Here you will find 6 crystals that contain carbon together with their maximum zone-centre phonon frequency without LO shift and formation energy. Every value comes from an optB86b-vdW calculation run in VASP.

\begin{tabular}{lrr}
\hline
crystal & max. phonon at Γ, no LO shift (cm⁻¹) & formation energy (eV/atom) \\
\hline
ZrC (rock salt) & 428.90 & -0.9933 \\
TiC (rock salt) & 525.89 & -0.9543 \\
VC (rock salt) & 556.17 & -0.5321 \\
HfC (rock salt) & 437.93 & -1.0783 \\
SiSn3C4 (P-43m) & 682.21 & 0.5343 \\
Re3SnC (Pm-3m) & 612.33 & 0.4911 \\
\hline
\end{tabular}

The highest formation energy in this set belongs to SiSn3C4 (0.5343 eV/atom). The lowest belongs to HfC (−1.0783 eV/atom). There is a general trend in the table for the maximum zone-centre phonon frequency without LO shift to be higher where the formation energy is higher.

An example that goes the other way: the formation energy of ZrC (−0.9933 eV/atom) is higher than that of HfC (−1.0783 eV/atom), and still ZrC has a lower maximum zone-centre phonon frequency without LO shift, 428.90 cm⁻¹ compared with 437.93 cm⁻¹. The formation energy decreases step by step through TiC −0.9543 eV/atom, ZrC −0.9933 eV/atom, HfC −1.0783 eV/atom, a series in which only one element changes, down a single group.